## Calculated density and volume per atom for crystals that contain tellurium

This table covers 7 crystals that contain tellurium. It gives their density and volume per atom, calculated with MACE-MPA-0. The program was MACE. Unlike the other columns, the mean atomic mass follows from the formula.

| crystal | density (g/cm³) | mean atomic mass (u) | volume per atom (Å³) |
|---|---|---|---|
| Mg2TeS (P4/mmm) | 3.85 | 52.1 | 22.5 |
| Li3TaTe2Se2 (Cmm2) | 3.78 | 76.9 | 33.8 |
| CaTe (rock salt) | 4.25 | 83.8 | 32.8 |
| Hg4Sn2TeS5 (P3m1) | 7.70 | 110.6 | 23.9 |
| Cs2Te (P6_3/mmc) | 4.21 | 131.1 | 51.8 |
| HgCdTe2 (F-43m) | 6.39 | 142.1 | 36.9 |
| BiSbTe3 (C2/m) | 6.63 | 142.7 | 35.7 |

There is a positive tendency. Where the density is higher, the mean atomic mass is mostly higher too. Not every pair fits. For Hg4Sn2TeS5 the density is 7.70 g/cm³ and the mean atomic mass is 110.6 u. For HgCdTe2 they are 6.39 g/cm³ and 142.1 u. The mean atomic mass of Hg4Sn2TeS5 is lower, although its density is higher. HgCdTe2 has heavier atoms than Hg4Sn2TeS5. Still, HgCdTe2 is the less dense crystal. Its atoms take up more room: 36.9 Å³ against 23.9 Å³. That explains the result fully.